Overview of net spin moments per atom in crystals of space group Amm2 that contain iron

This page collects the net spin moments per atom of 6 crystals of space group Amm2 that contain iron, as calculated with PBE in VASP. Unlike the other columns, the mean atomic mass comes straight from the formula rather than from the calculations.

```
crystal    mean atomic mass (u)  net moment per atom (μB)
FeCoB2                     34.1                       0.2
Ca2NbFeO6                  32.5                       0.4
La2TiFeO6                  47.8                       0.4
ScAlFe                     42.6                       0.5
ScGaFe                     56.8                       0.5
Fe2CoPd                    69.3                       1.9
```

There is a general tendency here: where the net spin moment per atom is larger, the mean atomic mass is usually higher as well. This does not hold for Ca2NbFeO6 and FeCoB2. The net spin moment per atom of Ca2NbFeO6 is larger (0.4 μB against 0.2 μB), but its mean atomic mass of 32.5 u is lower than the 34.1 u of FeCoB2. Of all the entries, Fe2CoPd comes out with the largest net spin moment per atom (1.9 μB) and FeCoB2 with the smallest net spin moment per atom (0.2 μB).